Computed electron affinity and band gap, films that contain zirconium

I used GPAW 26.7.0 with HSE06@PBE to calculate the electron affinity and band gap of the 6 films that contain zirconium in this table. Before these calculations I had relaxed all crystal structures with LDA.

```json
[
  {"crystal": "Zr2TeSO2(100)", "crystal structure": "P2_1", "film": "11.6 Å", "electron affinity (eV)": 3.7, "band gap (eV)": 2.08},
  {"crystal": "ZrSi3O8(100)", "crystal structure": "Cmmm", "film": "8.9 Å", "electron affinity (eV)": 4.0, "band gap (eV)": 4.00},
  {"crystal": "ZrSnS4(110)", "crystal structure": "Imma", "film": "10.2 Å", "electron affinity (eV)": 4.7, "band gap (eV)": 2.04},
  {"crystal": "Li2ZrMoO6(11-20)", "crystal structure": "R-3", "film": "5.1 Å", "electron affinity (eV)": 2.8, "band gap (eV)": 5.33},
  {"crystal": "ZrO2(100)", "crystal structure": "Pca2_1", "film": "10.4 Å", "electron affinity (eV)": 3.1, "band gap (eV)": 5.46},
  {"crystal": "ZrHfO4(001)", "crystal structure": "P2_1/c", "film": "10.7 Å", "electron affinity (eV)": 2.3, "band gap (eV)": 5.42}
]
```

The band gap ranges from 2.04 eV for ZrSnS4(110) to 5.46 eV for ZrO2(100). Sorting by electron affinity roughly reverses the order by band gap, since larger electron affinities tend to come with smaller band gaps. An exception is ZrSi3O8(100): its electron affinity is larger than that of Zr2TeSO2(100) (4.0 eV against 3.7 eV), yet its band gap is larger (4.00 eV against 2.08 eV).